We begin with a table of 20 films with (100) faces. It shows the ionisation energy, band gap, mean nearest-neighbour distance and surface energy of each crystal, calculated in the unnamed plane-wave code with HSE06.

```
crystal,crystal structure,film,ionisation energy (eV),band gap (eV),mean nearest-neighbour distance (Å),surface energy (J/m²)
Ca2SnO4(100),Pbam,11.5 Å,6.57,3.08,2.1235,1.647
Mg2SbN3(100),Cmc2_1,5.1 Å,5.32,2.43,1.9803,1.365
Ga2O3(100),Pbcn,11.0 Å,7.51,4.04,1.9029,1.201
Mg2InCuS4(100),I-42m,14.0 Å,5.77,2.27,2.3943,1.140
Zn2GeSnAs4(100),I-4,14.4 Å,5.36,0.87,2.4564,0.865
Ba2ZrO4(100),I4/mmm,8.3 Å,4.61,3.80,2.2161,0.847
Sr3SiO(100),Pnma,7.1 Å,2.09,0.50,2.5909,0.559
Bi2SO2(100),Pnnm,5.7 Å,5.77,2.03,2.2626,0.482
SrO2(100),Cmcm,10.3 Å,5.04,3.96,1.8027,0.388
SrCu2SiS4(100),I-42m,6.1 Å,5.71,2.55,2.2931,0.337
Cd3Hg2SeS4(100),I-4m2,8.3 Å,6.10,1.78,2.4988,0.290
BiVO4(100),I4_1/amd,7.3 Å,8.21,4.46,1.7775,0.261
CdHgS2(100),Pna2_1,7.2 Å,6.30,2.01,2.4636,0.252
Zn3Hg2Se5(100),Imm2,8.2 Å,6.13,2.05,2.4578,0.247
Pb3O4(100),Pbam,6.8 Å,6.75,2.74,2.1933,0.228
Ag3AsS4(100),Pmn2_1,7.7 Å,6.49,2.66,2.2905,0.214
SrAlGaSe4(100),P4/nbm,11.5 Å,6.65,3.08,2.5179,0.209
Cu2SiS3(100),Cmc2_1,5.4 Å,5.97,2.72,2.1591,0.197
CdHg2Se2S(100),Cmc2_1,19.2 Å,6.07,1.19,2.5841,0.132
Ag2SnSeS2(100),Cmc2_1,18.3 Å,5.87,1.55,2.4428,0.122
```

In most cases, a crystal whose band gap is larger has a mean nearest-neighbour distance that is smaller. Not every crystal fits this picture. For SrAlGaSe4(100) the band gap is 3.08 eV, which is larger than the 2.03 eV of Bi2SO2(100), but for Bi2SO2(100) the mean nearest-neighbour distance is 2.2626 Å, and that of SrAlGaSe4(100), 2.5179 Å, is larger. Of the crystals in the table, Sr3SiO(100) has the largest mean nearest-neighbour distance, 2.5909 Å, and BiVO4(100) has the smallest, 1.7775 Å.